The table below lists the density, band gap and volume per atom of 12 crystals of space group P312. All values were calculated with PBE in GPAW 26.7.0.

| crystal | density (g/cm³) | band gap (eV) | volume per atom (Å³) |
|---|---|---|---|
| SrLiAlF6 | 3.26 | 7.26 | 13.3 |
| TaNbAl10 | 4.60 | 0.00 | 16.4 |
| LaTiSbO6 | 5.36 | 2.88 | 13.9 |
| Ti6VW3Si6 | 7.27 | 0.00 | 15.1 |
| LiZnAlF6 | 3.72 | 5.56 | 10.6 |
| SrNbAsO6 | 4.64 | 2.27 | 14.0 |
| PbSbPO6 | 6.29 | 2.51 | 13.4 |
| CaMoSnO6 | 4.70 | 1.97 | 13.8 |
| BaNbAsO6 | 4.88 | 2.04 | 15.2 |
| CaNbAsO6 | 4.34 | 2.30 | 12.9 |
| LaTiTaO6 | 6.19 | 3.46 | 13.8 |
| Cd2BiAsS6 | 4.53 | 0.24 | 25.7 |

The band gap and the volume per atom tended to move in opposite directions: where the band gap was larger, the volume per atom was usually smaller. An exception to this tendency was LaTiTaO6: its band gap was larger than that of CaNbAsO6 (3.46 eV against 2.30 eV), yet its volume per atom was larger (13.8 Å³ against 12.9 Å³). Among the crystals in the table, 3 contain aluminium. Their mean band gap was 4.27 eV, while that of the others was 1.96 eV.

PBE is known to give somewhat larger volumes than measurement, leading to slightly underestimated densities.